**Comparison of crystals that contain germanium by elastic constant C44, elastic constant C12, Fermi velocity and elastic constant C11**

All values below come from PBE calculations in GPAW 26.7.0 and give the elastic constant C44, elastic constant C12, Fermi velocity and elastic constant C11 of 9 crystals that contain germanium.

| crystal | structure | C44 (GPa) | C12 (GPa) | mean Fermi velocity (×10⁵ m/s) | C11 (GPa) |
|---|---|---|---|---|---|
| Ni3Ge | Cu3Au type | 106 | 150 | 1.59 | 280 |
| Pd3Ge | Cu3Au type | 67 | 136 | 2.50 | 208 |
| Fe3Ge | Cu3Au type | 109 | 155 | 2.57 | 230 |
| ZnRhIrGe | F-43m | 59 | 181 | 3.72 | 237 |
| TaNbGe2 | P4/mmm | 26 | 175 | 4.95 | 225 |
| NaGe2 | CdI2 type | 8 | 25 | 4.96 | 86 |
| NiGe | CsCl type | 9 | 125 | 6.34 | 160 |
| Ru2SiGe | Heusler | 58 | 128 | 8.34 | 440 |
| CdAg2Ge | Heusler | 13 | 75 | 9.49 | 66 |

Of all entries, Ni3Ge shows the lowest Fermi velocity, 1.59 ×10⁵ m/s, and CdAg2Ge the highest Fermi velocity, 9.49 ×10⁵ m/s. Crystals with a higher Fermi velocity tend to have a lower elastic constant C44. Exceptions exist, among them Ru2SiGe and NaGe2. The Fermi velocity of Ru2SiGe is higher (8.34 ×10⁵ m/s versus 4.96 ×10⁵ m/s), while its elastic constant C44 is higher (58 GPa versus 8 GPa).